Films that contain oxygen: electron affinity and ionisation energy

This table covers 12 films that contain oxygen. For each, it gives the electron affinity and ionisation energy. We calculated them with HSE06@PBE in GPAW. Before these calculations, the structures were relaxed with a different method, r2SCAN.

```
crystal      crystal structure    film  electron affinity (eV)  ionisation energy (eV)
Li2O(111)         antifluorite   7.9 Å                   0.910                    5.20
BaO(001)             rock salt   5.5 Å                   1.017                    4.13
BeO(001)              P4_2/mnm  10.8 Å                   1.201                    8.32
NaHO(010)               P2_1/m  15.2 Å                   1.295                    5.43
Cs2O(11-20)               R-3m   6.2 Å                   1.364                    3.40
ZrHfO4(001)            P-42_1m  12.9 Å                   1.406                    6.93
PbSO3(010)              P2_1/m  10.6 Å                   2.725                    6.87
ZrO2(100)               Pca2_1   7.9 Å                   3.027                    8.51
HfMoO5(010)                 Cm   3.8 Å                   3.668                    7.93
SiO2(0001)              P3_221  10.9 Å                   3.955                    9.73
ZnO(10-10)            wurtzite  11.2 Å                   4.691                    7.24
GeO2(001)               rutile   5.8 Å                   5.295                    9.52
```

Crystals with a higher ionisation energy mostly have a larger electron affinity as well. BeO(001) and PbSO3(010) go against this trend. BeO(001) has the higher ionisation energy of the two, 8.32 eV against 6.87 eV. Yet its electron affinity is smaller: 1.201 eV against 2.725 eV. The electron affinity ranges from 0.910 eV for Li2O(111) to 5.295 eV for GeO2(001).